This table gives calculated values of the change in volume per atom and distance to the site's neighbours for 15 point defects in crystals that contain tellurium, obtained with PBEsol in GPAW 26.7.0.

```
crystal     crystal structure                                                             defect  change in volume (%)  mean distance to neighbours (Å)
TlMo3Te3               P6_3/m                                         In-doped, cell of 28 atoms                 −0.53                             3.51
KLiTe                  P4/nmm                                         Sr-doped, cell of 24 atoms                  0.56                             3.46
Sn3TeSe2                P-3m1                                         Sb-doped, cell of 24 atoms                 −0.86                             3.04
Mn3TeSe2                P-3m1                                         Cl-doped, cell of 36 atoms                 −2.16                             2.98
Ge2TeS                     Pm  Bi-doped, −1% biaxial strain in the (001) plane, cell of 32 atoms                  0.11                             2.90
CdHg2Te3                   C2                                                           16.7% Bi                 −1.40                             2.84
Cd3HgTe4                  R3m                                         Bi-doped, cell of 32 atoms                  0.30                             2.82
Mg3Te2S                  P3m1                                         Bi-doped, cell of 24 atoms                  0.33                             2.82
Ge4Te3S                    Pm                                                           8.33% As                 −2.07                             2.73
Zn4Te3Se                 Amm2                                                             25% Ga                  4.67                             2.70
ZnCdTe2                   R3m                                                             25% Al                  0.04                             2.70
Zn6Te3SeS2               P3m1                                                           5.56% Ga                  1.11                             2.62
GeSnTeSe                 Pmm2                   25% Cu, −0.75% biaxial strain in the (001) plane                 −0.75                             2.62
Zn6TeSeS4                P3m1                                         Bi-doped, cell of 48 atoms                  0.09                             2.60
AlInTeC                   R3m                                                             25% As                 −3.67                             2.44
```

In-doped TlMo3Te3 has the largest distance to the site's neighbours in the table (3.51 Å). The smallest distance to the site's neighbours is found for AlInTeC with 25% As (2.44 Å). In this set of crystals, distance to the site's neighbours and change in volume per atom appear to be unrelated.